### Computed basal-plane Drude plasma energy, mean nearest-neighbour distance and density for crystals of space group P3m1

The table lists the basal-plane Drude plasma energy, mean nearest-neighbour distance and density of 9 crystals of space group P3m1, which we calculate with r2SCAN in the unnamed code.

| crystal | basal-plane Drude plasma energy (eV) | mean nearest-neighbour distance (Å) | density (g/cm³) |
|---|---|---|---|
| Ti2CuAg | 2.09 | 2.6958 | 6.9 |
| Zr2Ta2CN | 3.06 | 2.2212 | 10.5 |
| AlWN2 | 3.22 | 1.8940 | 9.0 |
| Ru2SiGe3 | 3.29 | 2.4284 | 7.3 |
| WMoSiC | 3.39 | 2.2867 | 10.6 |
| WMoB | 5.07 | 2.1628 | 12.5 |
| Al2Cu3Ag | 7.10 | 2.5872 | 7.1 |
| In2Cu3Ag | 8.13 | 2.6475 | 8.8 |
| Ga2Cu3Ag | 8.48 | 2.5881 | 8.7 |

The basal-plane Drude plasma energy and the mean nearest-neighbour distance show no clear relation in this table. Along Al2Cu3Ag 7.10 eV, Ga2Cu3Ag 8.48 eV, In2Cu3Ag 8.13 eV, one element descends its group, while the basal-plane Drude plasma energy follows no consistent direction.